## Screening results: minimum direct gaps for crystals that contain barium

Using VASP with revTPSS, we computed the minimum direct gaps for a set of 7 crystals that contain barium, listed in the table that follows. Before these calculations, all structures had been relaxed with PBEsol. The mean atomic mass listed for each crystal is fixed by its formula and is not an outcome of the calculations.

\begin{tabular}{lrr}
\hline
crystal & mean atomic mass (u) & minimum direct gap (eV) \\
\hline
CsBaI2Cl (Pmmm) & 112 & 3.8 \\
Ba2CuBrO2 (R-3m) & 75 & 2.3 \\
Ba2ZrHfO6 (P4/mmm) & 64 & 3.6 \\
BaSrZrSnO6 (F-43m) & 53 & 4.5 \\
BaMoO4 (I4\_1/a) & 50 & 4.2 \\
BaSeO4 (F-43m) & 47 & 3.8 \\
Ba2SrP2O8 (R-3m) & 42 & 5.7 \\
\hline
\end{tabular}

Ba2SrP2O8 stands out with the largest minimum direct gap in the table (5.7 eV), and Ba2CuBrO2 has the smallest minimum direct gap (2.3 eV). As a rule, though not without exceptions, a crystal with a higher mean atomic mass in this table has a smaller minimum direct gap. Compare BaSrZrSnO6 with BaSeO4: the mean atomic mass is higher for BaSrZrSnO6 (53 u against 47 u), while the minimum direct gap is larger (4.5 eV against 3.8 eV).

Not every crystal here is known to be makeable. Calculations of this kind can't settle that, and some exist only on paper.